For 15 crystals of four elements we have calculated the minimum direct gaps with HSE06@PBE, using GPAW 26.7.0, and the results are collected in the following table. All crystal structures were first relaxed with a different method, namely r2SCAN, and then used in these calculations. Unlike the other columns, the mean atomic mass is not calculated but follows from the formula alone.

| crystal | mean atomic mass (u) | minimum direct gap (eV) |
|---|---|---|
| Ag2GePbTe4 (Ama2) | 125.75 | 1.03 |
| MgGa2N2F2 (F-43m) | 32.82 | 1.37 |
| Mg2Cd3Hg3S8 (P222) | 77.76 | 1.86 |
| Mg2Zn3HgS6 (P3m1) | 53.14 | 2.01 |
| Mg2ZrPbO6 (Fm-3m) | 44.30 | 2.15 |
| MgAl2N2F2 (F-43m) | 20.61 | 2.37 |
| MgIn4CdS8 (F-43m) | 60.89 | 2.47 |
| Mg2GePbO4 (Cm) | 49.05 | 2.57 |
| NaLuSeS (I4_1md) | 77.25 | 2.91 |
| Si4GePbN8 (Pm) | 36.02 | 3.03 |
| LaZrNO2 (I2_12_12_1) | 55.23 | 3.91 |
| BaSrHf2O6 (Fm-3m) | 67.79 | 5.46 |
| KLaHf2O6 (P4/mmm) | 63.10 | 5.48 |
| LuHfAlO5 (Amm2) | 57.55 | 5.65 |
| SrCaZr2O6 (Imm2) | 40.61 | 5.67 |

The minimum direct gap spans a range from 1.03 eV for Ag2GePbTe4 up to 5.67 eV for SrCaZr2O6. If one sorts the table by mean atomic mass, the minimum direct gap shows no clear pattern along the list. Averaged over the 3 crystals that contain hafnium, the minimum direct gap comes to 5.53 eV, compared with 2.61 eV for the rest.